Results for films that contain antimony: surface energy and band gap

Here you find 12 films that contain antimony, each with its surface energy and band gap. These numbers come from PBE calculations run in GPAW 26.7.0.

| crystal | crystal structure | film | surface energy (J/m²) | band gap (eV) |
|---|---|---|---|---|
| Y2Pt2BiSb(11-20) | R3m | 9.4 Å | 1.046 | 0.000 |
| InCu2Sb(11-20) | P-6m2 | 6.3 Å | 0.757 | 0.000 |
| SrCu2Sb2(100) | P4/nmm | 11.5 Å | 0.553 | 0.000 |
| Ga3Sb2P(100) | I-4m2 | 6.3 Å | 0.539 | 0.000 |
| Ga2InSb3(010) | Imm2 | 13.5 Å | 0.425 | 0.489 |
| Cu2Sb(001) | P4/nmm | 6.2 Å | 0.407 | 0.000 |
| GaIn2Sb3(010) | Imm2 | 13.8 Å | 0.385 | 0.260 |
| BiSb(11-20) | R3m | 11.2 Å | 0.373 | 0.153 |
| InSb(100) | I-4m2 | 11.9 Å | 0.329 | 0.000 |
| In2SbAs(100) | Pmn2_1 | 4.5 Å | 0.317 | 1.225 |
| K2Sn2SbAs(11-20) | P3m1 | 4.3 Å | 0.292 | 0.675 |
| Sn2Sb2Se5(010) | Cm | 5.9 Å | 0.047 | 1.154 |

Looking at the surface energy column, the values range from 0.047 J/m² for Sn2Sb2Se5(010) up to 1.046 J/m² for Y2Pt2BiSb(11-20). The surface energy and the band gap tend to move in opposite directions: where the surface energy is higher, the band gap is usually smaller. Ga2InSb3(010) and InSb(100) go against this tendency. With a surface energy of 0.425 J/m², Ga2InSb3(010) is above InSb(100) (0.329 J/m²), while the band gap of Ga2InSb3(010), 0.489 eV, is larger than that of InSb(100), 0.000 eV.